Listed below are 9 crystals that contain sulfur with their effective electron mass and effective hole mass. All values were computed with GLLB-SC using GPAW. The structures used here are those obtained by relaxation with PBE.

<table>
<tr><th>crystal</th><th>structure</th><th>electron mass (mₑ)</th><th>hole mass (mₑ)</th></tr>
<tr><td>Zn3Te2S</td><td>I-4m2</td><td>0.1</td><td>0.2</td></tr>
<tr><td>Zn2TeS</td><td>P-4m2</td><td>0.1</td><td>0.3</td></tr>
<tr><td>ZnS</td><td>wurtzite</td><td>0.2</td><td>0.4</td></tr>
<tr><td>AlCuS2</td><td>I-42d</td><td>0.2</td><td>0.7</td></tr>
<tr><td>Cs2Al2SO3</td><td>R-3m</td><td>0.4</td><td>2.3</td></tr>
<tr><td>MgS</td><td>rock salt</td><td>0.4</td><td>0.6</td></tr>
<tr><td>RbYS2</td><td>R-3m</td><td>0.6</td><td>0.7</td></tr>
<tr><td>Pb2TeS</td><td>Pm</td><td>0.8</td><td>0.2</td></tr>
<tr><td>ScTlS2</td><td>P6_3/mmc</td><td>1.1</td><td>0.4</td></tr>
</table>

Crystals that contain tellurium, 3 in number, show a mean effective hole mass of 0.2 mₑ, while the others show 0.8 mₑ. The data give no clear trend of effective hole mass with effective electron mass.